## Calculated density of states near the Fermi level, lattice parameter a, density and Fermi velocity of crystals with the Heusler structure that contain gold

The table below collects the density of states near the Fermi level, lattice parameter a, density and Fermi velocity of 12 crystals with the Heusler structure that contain gold, all of them calculated with r2SCAN in VASP.

| crystal | DOS within 0.2 eV of the Fermi level (states/eV per atom) | a (Å) | density (g/cm³) | mean Fermi velocity (×10⁵ m/s) |
|---|---|---|---|---|
| YInAu2 | 0.4 | 6.9533 | 11.808 | 8.77 |
| CuAu2Bi | 0.5 | 6.7788 | 14.211 | 8.51 |
| ScInAu2 | 0.4 | 6.7447 | 11.987 | 7.64 |
| MnAu2Sn | 0.3 | 6.6853 | 12.617 | 9.92 |
| CdAg2Au | 0.3 | 6.6104 | 12.075 | 14.03 |
| Au2PdSn | 0.4 | 6.6029 | 14.284 | 8.08 |
| CoAu2Sn | 0.5 | 6.5568 | 13.468 | 5.27 |
| AuPd2Sn | 0.4 | 6.4646 | 12.994 | 9.91 |
| NiAu2Sn | 0.5 | 6.4632 | 14.056 | 6.52 |
| GaCuAu2 | 0.3 | 6.2667 | 14.229 | 12.68 |
| AlCu2Au | 0.2 | 6.0319 | 10.625 | 12.99 |
| Ni2AuSi | 0.5 | 5.8538 | 11.339 | 6.99 |

No clear connection between the lattice parameter a and the density can be made out in this table.